The table below holds the elastic constant C33, elastic constant C11, elastic constant C44 and maximum atomic spin moment for 6 crystals that contain chromium. All values are computed with rVV10 in the unnamed plane-wave code.

```
crystal          C33 (GPa)  C11 (GPa)  C44 (GPa)  max. spin moment of an atom (μB)
Cr2SiGeTe6 (R3)         32      91.83       9.07                             2.997
CrGa2S4 (P-3m1)         62      61.66       3.67                             3.128
CrCo2S4 (P-42m)         31     126.62       5.32                             0.750
Cr2SiGeS6 (R3)          41     144.56       8.44                             2.689
Cr2SiGeSe6 (R3)         38     117.35       8.02                             2.841
VCrTe4 (P-3m1)          50      69.94      15.80                             2.758
```

- The elastic constant C11 and the maximum atomic spin moment tend to run against each other: where the elastic constant C11 is higher, the maximum atomic spin moment is mostly smaller.
- Cr2SiGeTe6 has a higher elastic constant C11 than VCrTe4 (91.83 GPa against 69.94 GPa), yet its maximum atomic spin moment is larger (2.997 μB against 2.758 μB).
- I find the largest maximum atomic spin moment for CrGa2S4 (3.128 μB) and the smallest maximum atomic spin moment for CrCo2S4 (0.750 μB).